**Computed elastic constant C44, density and shear modulus of crystals that contain boron**

The table below lists the elastic constant C44, density and shear modulus of 6 crystals that contain boron, calculated with MACE-MPA-0 in MACE 0.3.16. The mean atomic mass in the table is not a calculated result but follows directly from the chemical formula.

| crystal | structure | C44 (GPa) | density (g/cm³) | shear modulus (GPa) | mean atomic mass (u) |
|---|---|---|---|---|---|
| Al2CoB6 | R-3m | 19.79 | 4.046 | 58 | 20 |
| BAsO4 | I-4 | 48.57 | 3.360 | 41 | 25 |
| CaB6 | Pm-3m | 26.27 | 2.475 | 57 | 15 |
| LaYRu6B4 | P6/mmm | 60.52 | 8.877 | 67 | 73 |
| TaNb3B3C | R3m | 224.16 | 8.705 | 185 | 63 |
| ZrMnB2O6 | R-3 | 59.10 | 4.008 | 65 | 26 |

On the whole, the elastic constant C44 follows the mean atomic mass. Where the mean atomic mass is higher, the elastic constant C44 is usually higher too. Not every pair follows it, however. For Al2CoB6 the mean atomic mass is 20 u and for CaB6 it is 15 u, so Al2CoB6 has the higher mean atomic mass, but its elastic constant C44 of 19.79 GPa is lower than the 26.27 GPa found for CaB6.